For 13 crystals of space group P4/mmm, the elastic constant C33 and elastic constant C12 were calculated with MACE-MPA-0+D3(BJ) using MACE, and the results are given below.

| crystal | C33 (GPa) | C12 (GPa) |
|---|---|---|
| K2SrH2Br2 | 6.07 | 7 |
| K2CaH2Br2 | 24.64 | 16 |
| NaTaSO2 | 232.61 | 71 |
| Ba2ZrPbO6 | 248.56 | 98 |
| Ba2YNbO6 | 250.07 | 100 |
| Sr2ZrPbO6 | 275.13 | 113 |
| BaCaSn2O6 | 284.90 | 89 |
| HfAl2PbO6 | 290.56 | 140 |
| Ca2ZrPbO6 | 295.66 | 133 |
| La2ZnSiO6 | 318.36 | 127 |
| TaNbTl2O6 | 350.37 | 133 |
| LaLuAl2O6 | 368.07 | 135 |
| CaZrAl2O6 | 383.21 | 118 |

Crystals with a higher elastic constant C12 mostly had a higher elastic constant C33 as well. One exception was HfAl2PbO6: its elastic constant C12 was higher than that of CaZrAl2O6 (140 GPa against 118 GPa), yet its elastic constant C33 was lower (290.56 GPa against 383.21 GPa). Averaged over the 3 crystals that contain aluminium, the elastic constant C33 was 347.28 GPa. For the remaining crystals the mean was 228.64 GPa.

Whether each of these crystals can actually be made was not shown by the calculations. Some of them exist only on paper.